Below are the volume per atom and density of 12 crystals of space group P6_322. They were calculated with r2SCAN. The program was the unnamed code. The mean atomic mass is not a result of the calculations. It follows from the formula of each crystal.

<table>
<tr><th>crystal</th><th>volume per atom (Å³)</th><th>mean atomic mass (u)</th><th>density (g/cm³)</th></tr>
<tr><td>V3N</td><td>11.359</td><td>42</td><td>6.097</td></tr>
<tr><td>GeO2</td><td>17.521</td><td>35</td><td>3.305</td></tr>
<tr><td>Mg3N</td><td>16.099</td><td>22</td><td>2.241</td></tr>
<tr><td>NbAl5</td><td>16.023</td><td>38</td><td>3.935</td></tr>
<tr><td>TaAl5</td><td>15.939</td><td>53</td><td>5.484</td></tr>
<tr><td>Ca2ZnTe3</td><td>30.020</td><td>88</td><td>4.871</td></tr>
<tr><td>Al5W</td><td>15.104</td><td>53</td><td>5.840</td></tr>
<tr><td>Ni3N</td><td>9.598</td><td>48</td><td>8.221</td></tr>
<tr><td>Al5Mo</td><td>15.128</td><td>38</td><td>4.223</td></tr>
<tr><td>MgNi2Te3</td><td>20.931</td><td>87</td><td>6.935</td></tr>
<tr><td>BaGa2O4</td><td>15.928</td><td>49</td><td>5.075</td></tr>
<tr><td>Ti3N</td><td>13.778</td><td>39</td><td>4.749</td></tr>
</table>

The density ranges from 2.241 g/cm³ for Mg3N to 8.221 g/cm³ for Ni3N. Where the mean atomic mass is higher, the density is usually higher too. Ca2ZnTe3 and Ni3N form an exception. Ca2ZnTe3 has the higher mean atomic mass of the two, with 88 u against 48 u. Its density, however, is lower, with 4.871 g/cm³ against 8.221 g/cm³. Ca2ZnTe3 has heavier atoms than Ni3N. One might expect it to be denser. Yet its volume per atom is 30.020 Å³, while that of Ni3N is 9.598 Å³. Because density is mean atomic mass over volume per atom, the extra room makes Ca2ZnTe3 less dense.